## Calculated minimum optical phonon frequency and maximum zone-centre phonon frequency without LO shift for crystals of space group Pnma

UPET calculations with PET-OMat-S gave the minimum optical phonon frequency and maximum zone-centre phonon frequency without LO shift of the 14 crystals of space group Pnma set out in the table. Mean atomic masses are worked out from the formulae alone and are not part of the computed results.

```
crystal   min. optical phonon at Γ (cm⁻¹)  mean atomic mass (u)  max. phonon at Γ, no LO shift (cm⁻¹)
CoPdAs                                 87                    80                                288.73
HfTaSi                                 86                   129                                390.47
PdGe                                   84                    90                                225.58
SrMgO2                                 80                    36                                547.35
NaCaAsO4                               78                    29                                839.67
TaVIr                                  51                   141                                307.85
NiAgP                                  48                    66                                318.86
CaCuBi                                 28                   104                                201.08
TiO2                                   24                    27                                979.13
CsPbBr3                                16                   116                                139.34
BaHfTe3                                16                   140                                162.43
ZnBiS                                 −54                   102                                289.61
CsGeBr3                               −67                    89                                191.31
WPb2O5                                −96                    85                                834.84
```

The highest minimum optical phonon frequency in the table belongs to CoPdAs (87 cm⁻¹), and the lowest to WPb2O5 (−96 cm⁻¹). No obvious pattern links the maximum zone-centre phonon frequency without LO shift of these crystals to their minimum optical phonon frequency. With a maximum zone-centre phonon frequency without LO shift of 288.73 cm⁻¹, CoPdAs is very near ZnBiS at 289.61 cm⁻¹. The minimum optical phonon frequency is another matter: 87 cm⁻¹ against −54 cm⁻¹.

Where the table gives a phonon frequency below zero, read it as imaginary: the structure is not stable in this form.